**Table of elastic constant C33, effective electron mass, longitudinal speed of sound and elastic constant C13 for crystals of four elements**

Calculated quantities: elastic constant C33, effective electron mass, longitudinal speed of sound and elastic constant C13. Set: 7 crystals of four elements. Method: PBEsol. Program: Quantum ESPRESSO 7.5.

```
crystal            C33 (GPa)  electron mass (mₑ)  longitudinal speed of sound (km/s)  C13 (GPa)
CsKHCl (P4mm)             21                 0.8                                2.86          7
AlGa2As2P (P3m1)         151                 0.1                                5.54         37
ZnAlPS (R3m)             156                 0.2                                6.46         46
LiMgAlF6 (P312)          144                 0.6                                7.07         56
Y2ScInN4 (R-3m)          339                 0.4                                7.17         93
Sc2AlInN4 (P3m1)         152                 0.3                                6.95        122
Al2GaInO6 (P-3m1)        344                 0.3                                7.82        127
```

The data show a tendency for a higher longitudinal speed of sound to go with a higher elastic constant C13. LiMgAlF6 and Sc2AlInN4 deviate from this tendency. LiMgAlF6 has the higher longitudinal speed of sound of the two (7.07 km/s against 6.95 km/s), yet its elastic constant C13 is lower than that of Sc2AlInN4 (56 GPa against 122 GPa).

Averaged over the 3 crystals that contain indium, the elastic constant C13 is 114 GPa. Averaged over the rest, it is 36 GPa. The longitudinal speed of sound is almost equal for LiMgAlF6 (7.07 km/s) and Sc2AlInN4 (6.95 km/s). The elastic constant C13, however, differs clearly: 56 GPa against 122 GPa. The largest value of elastic constant C13 is found for Al2GaInO6, the smallest for CsKHCl. The two values are 127 GPa and 7 GPa.